### Calculated density, formation energy and Debye temperature of crystals that contain scandium

What follows is a table of 6 crystals that contain scandium. The density, formation energy and Debye temperature given for each were calculated in VASP 6.6.1 with r2SCAN.

| crystal | structure | density (g/cm³) | formation energy (eV/atom) | elastic Debye temperature (K) |
|---|---|---|---|---|
| Sc3AlO | Pm-3m | 3.513 | −1.59 | 570.10 |
| Sc3AlN4 | R-3m | 4.241 | −1.97 | 912.51 |
| ScNiBi | half-Heusler | 8.645 | −0.71 | 322.15 |
| ThSc3 | Cu3Au type | 5.713 | 0.01 | 263.09 |
| ScSbO3 | R3m | 4.800 | −2.62 | 374.05 |
| ScPtSb | half-Heusler | 9.357 | −1.32 | 304.16 |

The Debye temperature spans a range from 263.09 K for ThSc3 up to 912.51 K for Sc3AlN4. On the whole, the formation energy is lower where the Debye temperature is higher. This is a tendency, not a strict law. The tendency does not hold for Sc3AlO and ScSbO3. Here the crystal with the higher Debye temperature, Sc3AlO (570.10 K against 374.05 K), has the higher formation energy: −1.59 eV/atom against −2.62 eV/atom.